The table below lists the mean nearest-neighbour distance, longitudinal speed of sound and bulk modulus of 19 crystals of space group Pm, all calculated with PET-OMat-S in UPET 0.3.1.

```
crystal        mean nearest-neighbour distance (Å)  longitudinal speed of sound (km/s)  bulk modulus (GPa)
Bi3Sb                                        3.052                                 2.8                  48
Cd5Te3SeS                                    2.722                                 3.3                  39
ZnCd7Te4Se2S2                                2.658                                 3.4                  41
MgHg3S4                                      2.535                                 3.5                  51
Nb2Mo2Se5S                                   2.543                                 4.0                  59
Cr2Pd3Pt5                                    2.734                                 4.0                 148
Ni3Cu2AuSn2                                  2.598                                 4.1                 135
Fe3NiSb7As                                   2.518                                 4.4                  88
Co2Pt2SiGe                                   2.377                                 4.4                 184
NiPtIr2Ge4                                   2.460                                 4.4                 153
Ni3Cu3Sn2                                    2.577                                 4.6                 139
ZrNiPt2Si4                                   2.439                                 4.6                 142
Ti2CoCu                                      2.549                                 5.1                 141
Co3PtSi2Ge2                                  2.344                                 5.5                 167
ZrWO5                                        1.933                                 5.5                 102
HfTiMo2Si4                                   2.521                                 6.3                 171
Al2Ga4P3N3                                   2.069                                 6.6                 103
ZrHfCN                                       2.286                                 6.7                 235
ZrTi3Si4                                     2.518                                 7.5                 142
```

The mean nearest-neighbour distance ranges from 1.933 Å for ZrWO5 up to 3.052 Å for Bi3Sb. Crystals with a larger mean nearest-neighbour distance tend to have a lower longitudinal speed of sound, although the trend is not strict. HfTiMo2Si4 and Co2Pt2SiGe are an example that does not fit. Although the mean nearest-neighbour distance of HfTiMo2Si4 is larger (2.521 Å, versus 2.377 Å for Co2Pt2SiGe), its longitudinal speed of sound is higher (6.3 km/s, versus 4.4 km/s). ZrTi3Si4 and Co3PtSi2Ge2 likewise do not follow this pattern. With 2.518 Å, ZrTi3Si4 has a larger mean nearest-neighbour distance than Co3PtSi2Ge2, which has 2.344 Å, but the longitudinal speed of sound of ZrTi3Si4 (7.5 km/s) is higher than that of Co3PtSi2Ge2 (5.5 km/s). In mean nearest-neighbour distance, Ti2CoCu and ZrTi3Si4 hardly differ (2.549 Å and 2.518 Å). In longitudinal speed of sound, on the other hand, they are clearly different (5.1 km/s and 7.5 km/s).